Films with (001) faces that contain antimony compared by mean nearest-neighbour distance and density of states near the Fermi level

For 6 films with (001) faces that contain antimony, the table gives the mean nearest-neighbour distance and density of states near the Fermi level as calculated with PBE in SIESTA 5.4.2.

```
crystal,crystal structure,film,mean nearest-neighbour distance (Å),DOS within 0.2 eV of the Fermi level (states/eV per atom)
Ni3Sn2Sb2(001),C2/m,10.4 Å,2.5942,0.56
Zr3Sb2As(001),–,"8 Å, As at the surface",2.8304,0.58
ZrSb(001),–,"8 Å, Sb at the surface",2.9081,0.58
Zr3PbSb2(001),–,"8 Å, Pb at the surface",2.9277,0.92
SnSb(001),–,"9 Å, Sn at the surface",3.0327,0.67
Y2SnSb3(001),–,"9 Å, Y at the surface",3.0572,0.32
```

We find no clear connection between the density of states near the Fermi level and the mean nearest-neighbour distance of these crystals.